### Density of states near the Fermi level and defect formation energy for a set of oxygen vacancies

For 10 oxygen vacancies, the density of states near the Fermi level and defect formation energy given below were obtained from PBE calculations carried out in VASP.

```
crystal    crystal structure                                               defect  DOS within 0.4 eV of the Fermi level (states/eV per atom)  defect formation energy (eV)
CuSnO2                    Pm            O vacancy (site 1 of 6), cell of 23 atoms                                                       0.37                           2.4
BaSrNb2O6             P4/mmm            O vacancy (site 3 of 3), cell of 29 atoms                                                       0.28                           6.2
RbLaRu2O6             P4/mmm            O vacancy (site 3 of 3), cell of 29 atoms                                                       0.63                           3.7
TiRuO4               P-42_1m  O vacancy (next to 2 Ru and 1 Ti), cell of 23 atoms                                                       0.51                           3.6
RhIr3O8                 P2/m            O vacancy (site 2 of 4), cell of 23 atoms                                                       0.54                           3.1
CdFeO2                  R-3m                          O vacancy, cell of 27 atoms                                                       0.48                           2.5
Sr2CuO3                 Immm           O vacancy (next to 2 Cu), cell of 29 atoms                                                       0.15                           2.4
Sr2TiTaO6             P4/mmm  O vacancy (next to 1 Ta and 1 Ti), cell of 29 atoms                                                       0.29                           6.2
CaCuO2                P4/mmm                          O vacancy, cell of 31 atoms                                                       0.18                           2.2
NiAgO2                  R-3m                          O vacancy, cell of 27 atoms                                                       0.43                           1.7
```

Averaged over the 3 crystals that contain strontium, the defect formation energy is 4.9 eV. For the remaining crystals the mean is 2.7 eV. Density of states near the Fermi level and defect formation energy do not appear to be related in any clear way here.